Calculated lattice parameter a and longitudinal speed of sound for crystals with the spinel structure

Below are 17 crystals with the spinel structure. For each, the table gives lattice parameter a and longitudinal speed of sound, calculated with MACE-MPA-0 in MACE 0.3.16.

| crystal | a (Å) | longitudinal speed of sound (km/s) |
|---|---|---|
| Ni2CuTe4 | 10.86 | 3.6 |
| ZnFe2Se4 | 10.24 | 4.0 |
| CaLu2S4 | 11.30 | 4.1 |
| La2CdS4 | 11.79 | 4.2 |
| MgCr2Se4 | 10.78 | 4.4 |
| V2HgS4 | 10.41 | 4.6 |
| PdRh2O4 | 8.79 | 5.0 |
| In2CuO4 | 9.04 | 5.1 |
| ZnIn2O4 | 9.05 | 5.7 |
| Ga2CuO4 | 8.44 | 6.0 |
| MnGa2O4 | 8.59 | 6.6 |
| MgCo2O4 | 8.24 | 6.9 |
| Hf2SiN4 | 8.65 | 7.1 |
| SiSn2N4 | 8.66 | 7.4 |
| Sc2ZnO4 | 8.82 | 7.7 |
| Al2CuO4 | 8.17 | 7.9 |
| Mg2SiO4 | 8.18 | 9.5 |

As a rule, a higher longitudinal speed of sound goes with a smaller lattice parameter a. Some crystals may not follow it. Take Sc2ZnO4 and Ga2CuO4. Sc2ZnO4 has the higher longitudinal speed of sound, 7.7 km/s against 6.0 km/s. But its lattice parameter a is larger, 8.82 Å against 8.44 Å. Of the crystals listed, 3 contain silicon. On average their longitudinal speed of sound is 8.0 km/s, against 5.4 km/s for the rest.